Films with (001) faces: calculated band gap and electron affinity

The following values of band gap and electron affinity were obtained from PBEsol calculations in SIESTA for 13 films with (001) faces. The crystal structures had been relaxed with r2SCAN before these calculations.

\begin{tabular}{lrrrr}
\hline
crystal & crystal structure & film & band gap (eV) & electron affinity (eV) \\
\hline
AgReO4(001) & I4\_1/a & 11.3 Å & 1.984 & 5.082 \\
TiO2(001) & I4\_1/amd & 7.2 Å & 1.522 & 4.440 \\
LuVO4(001) & I4\_1/a & 5.5 Å & 2.951 & 4.319 \\
TaInO4(001) & P2/c & 7.8 Å & 2.521 & 3.963 \\
HfTiO4(001) & C2/m & 19.4 Å & 3.134 & 3.533 \\
Cu2S(001) & P4\_32\_12 & 5.2 Å & 1.275 & 3.424 \\
ZnSb(001) & Pbca & 4.0 Å & 1.092 & 3.290 \\
MgZnO2(001) & I4\_1/amd & 6.4 Å & 1.523 & 2.846 \\
NaSb(001) & P2\_1/c & 11.0 Å & 0.846 & 2.361 \\
Sr2PdO3(001) & Immm & 12.7 Å & 0.211 & 2.239 \\
Sc2AlN3(001) & I4/mmm & 6.5 Å & 0.650 & 2.149 \\
MgH2(001) & rutile & 18.0 Å & 3.223 & 1.982 \\
Y2HfO5(001) & Cmcm & 16.1 Å & 3.550 & 0.681 \\
\hline
\end{tabular}

There is no clear tendency linking the band gap to the electron affinity here. The electron affinity ranges from 0.681 eV for Y2HfO5(001) to 5.082 eV for AgReO4(001).